The table lists the minimum direct gap, electron affinity and ionisation energy of 12 films that contain nitrogen, calculated with LAK in VASP 6.6.1. Structures were not relaxed with the method used here but earlier, with r2SCAN.

| crystal | crystal structure | film | minimum direct gap (eV) | electron affinity (eV) | ionisation energy (eV) |
|---|---|---|---|---|---|
| Li4HN(001) | I4_1/a | 7.4 Å | 1.1 | 1.540 | 2.5 |
| AlN(110) | zinc blende | 4.7 Å | 2.8 | 3.287 | 5.3 |
| Li2CN2(100) | I4/mmm | 3.7 Å | 3.8 | 1.314 | 5.1 |
| Al2PN(11-20) | P3m1 | 3.5 Å | 3.3 | 2.812 | 6.0 |
| B3P2N(100) | Imm2 | 7.5 Å | 1.7 | 4.495 | 5.9 |
| Sc2AlN3(001) | C2/m | 17.7 Å | 1.5 | 2.577 | 3.8 |
| B4PN3(010) | Cm | 6.8 Å | 2.4 | 4.075 | 5.9 |
| InAlN2(11-20) | R3m | 9.9 Å | 1.4 | 4.007 | 5.3 |
| Sc4AlN5(010) | Immm | 8.9 Å | 1.0 | 2.899 | 3.9 |
| Sc3InN4(100) | I4/mmm | 4.5 Å | 1.7 | 2.460 | 4.1 |
| ScGaN2(11-20) | P3m1 | 8.4 Å | 2.2 | 2.376 | 4.5 |
| Hf2N2O(001) | C2/c | 7.2 Å | 3.8 | 3.710 | 7.4 |

A higher ionisation energy mostly goes with a larger minimum direct gap in this table. Compare B3P2N(100) with Li2CN2(100). The ionisation energy of B3P2N(100) is higher (5.9 eV against 5.1 eV), while its minimum direct gap is smaller (1.7 eV against 3.8 eV). Of all the crystals listed, Hf2N2O(001) has the highest ionisation energy (7.4 eV) and Li4HN(001) the lowest (2.5 eV). Grouping the crystals helps here: the 4 that contain scandium have a mean ionisation energy of 4.1 eV, the rest a mean of 5.4 eV.